Computed maximum atomic spin moment, degree of spin polarisation near the Fermi level and density of states near the Fermi level of crystals that contain cobalt

I ran WC calculations in Quantum ESPRESSO for 9 crystals that contain cobalt, and the table collects the resulting maximum atomic spin moment, degree of spin polarisation near the Fermi level and density of states near the Fermi level. The atomic positions and cell shapes were taken from a prior PBEsol relaxation.

\begin{tabular}{lrrrr}
\hline
crystal & structure & max. spin moment of an atom (μB) & degree of spin polarisation (\%) & DOS within 0.2 eV of the Fermi level (states/eV per atom) \\
\hline
HfCoIrSi2 & Cmme & 0.1 & 4 & 0.47 \\
CoCuPtRu & P4mm & 0.7 & 19 & 0.90 \\
CoRu2 & P6\_3/mmc & 1.2 & 4 & 0.98 \\
CoPtRhRu & P4mm & 1.5 & 25 & 1.19 \\
CoCu5 & R-3m & 1.5 & 66 & 0.96 \\
CoCu3 & R-3m & 1.7 & 53 & 0.67 \\
CoNi2Cu2 & R-3m & 1.7 & 64 & 0.95 \\
FeCoPt2 & Pmmm & 1.8 & 4 & 1.82 \\
Mn2CdCo & F-43m & 3.3 & 16 & 1.09 \\
\hline
\end{tabular}

If you take only the 4 crystals that contain copper, their mean degree of spin polarisation near the Fermi level is 50 %. For the others it is 11 %. Comparing the degree of spin polarisation near the Fermi level with the density of states near the Fermi level across the table, no obvious trend shows up.